# A table of Young's modulus and Poisson's ratio for crystals that contain lanthanum

Below are the Young's modulus and Poisson's ratio of 12 crystals that contain lanthanum. All values were calculated with PBEsol in SIESTA 5.4.2.

```
crystal             Young's modulus (GPa)  Poisson's ratio
Sr2LaTaO6 (R-3)                     120.6            0.344
LaGe3 (Cu3Au type)                  109.4            0.248
La3SnO (Pm-3m)                      100.9            0.289
LaGa3 (Cu3Au type)                  100.7            0.255
La3InC (Pm-3m)                       97.6            0.243
La3AlC (Pm-3m)                       90.6            0.249
La3ZrO (Pm-3m)                       90.3            0.293
LaIn3 (Cu3Au type)                   79.6            0.269
LaSn3 (Cu3Au type)                   70.3            0.283
LaMg3 (Fm-3m)                        67.2            0.210
LaMg (CsCl type)                     59.6            0.250
La3In (Cu3Au type)                   57.5            0.284
```

Comparing the Poisson's ratio with the Young's modulus across the table reveals no clear pattern.